This table holds mean nearest-neighbour distance and degree of spin polarisation near the Fermi level of 17 crystals that contain iron. None of it is measured. I calculated everything with PBEsol in GPAW.

| crystal | structure | mean nearest-neighbour distance (Å) | degree of spin polarisation (%) |
|---|---|---|---|
| Fe3Pb | Fm-3m | 2.618 | 42.20 |
| MnFe2Ni2Pt3 | Pmmm | 2.617 | 31.65 |
| FeNiPd2 | P2/m | 2.608 | 69.62 |
| AlFeNi3Pd3 | P-4m2 | 2.576 | 41.20 |
| FePb2 | rutile | 2.573 | 47.29 |
| FeCo2Pt | P2/m | 2.564 | 59.50 |
| MnFeCo3Pd3 | P2/m | 2.563 | 48.50 |
| AlFeRe2 | Pmmm | 2.522 | 8.16 |
| Fe3Ag3Se4 | Cm | 2.503 | 45.01 |
| Fe2CoGe | F-43m | 2.446 | 27.30 |
| MnFe2Co5Pt2 | P4mm | 2.443 | 18.08 |
| CrFeNiCu | P4mm | 2.430 | 23.34 |
| BaFe2Se4 | I4/m | 2.408 | 26.03 |
| CrFe2Si | Heusler | 2.401 | 98.19 |
| MnFe2 | Cmme | 2.399 | 47.97 |
| Sr2VFeO6 | P4/mmm | 2.042 | 32.71 |
| Ti2FeNiO6 | R3 | 1.918 | 100.00 |

There is no obvious link between the mean nearest-neighbour distance and the degree of spin polarisation near the Fermi level in these data.

Not all of these crystals are known to be makeable. Some are only hypothetical, and calculations like these do not settle the question.